# Volume per atom, elastic constant C13, shear modulus and elastic constant C12 for a set of crystals that contain oxygen

This table holds calculated volume per atom, elastic constant C13, shear modulus and elastic constant C12 for 14 crystals that contain oxygen. The calculations were done in MACE 0.3.16 at the MACE-MPA-0 level.

| crystal | structure | volume per atom (Å³) | C13 (GPa) | shear modulus (GPa) | C12 (GPa) |
|---|---|---|---|---|---|
| Y2MnNiO6 | P-6m2 | 12.9 | 116.0 | 56.16 | 102.99 |
| TiAlO3 | R3c | 9.6 | 118.8 | 81.16 | 187.08 |
| HfNbGe2O8 | I-4 | 10.4 | 127.1 | 88.81 | 148.65 |
| Sr3Ga2O6 | I4/mmm | 14.1 | 57.0 | 52.66 | 122.14 |
| LaSc2GaO6 | R3 | 12.3 | 85.1 | 62.12 | 131.88 |
| Ba3GaO5 | I4/mcm | 18.1 | 46.9 | 20.52 | 50.70 |
| Mg3CdO4 | P-4m2 | 13.3 | 89.3 | 37.64 | 43.99 |
| Na4RuO4 | I4/m | 13.9 | 29.7 | 25.01 | 22.72 |
| MnCdSn2O6 | R3 | 13.0 | 87.2 | 47.51 | 129.74 |
| LuYO3 | P3m1 | 13.3 | 104.1 | 49.02 | 148.30 |
| Sr2Li2Mg2O5 | P-3m1 | 12.1 | 55.9 | 54.59 | 78.55 |
| Mg2ZnHgO4 | P4mm | 11.8 | 93.2 | 38.75 | 49.13 |
| ZnBe3O4 | I-42m | 8.2 | 139.6 | 101.83 | 140.02 |
| ZnSnBi2O6 | R3 | 14.0 | 32.4 | 16.13 | 100.33 |

The shear modulus ranges from 16.13 GPa for ZnSnBi2O6 to 101.83 GPa for ZnBe3O4. There is a tendency for the volume per atom to be smaller when the shear modulus is higher. One exception is Sr3Ga2O6. Its shear modulus is higher than that of Mg3CdO4 (52.66 GPa against 37.64 GPa), and still its volume per atom, at 14.1 Å³, is larger than that of Mg3CdO4, at 13.3 Å³. We also find the tendency broken for Y2MnNiO6 relative to Mg2ZnHgO4. Even though the shear modulus of Y2MnNiO6 is higher (56.16 GPa, against 38.75 GPa for Mg2ZnHgO4), the computed volume per atom of Y2MnNiO6, 12.9 Å³, is larger than the 11.8 Å³ obtained for Mg2ZnHgO4.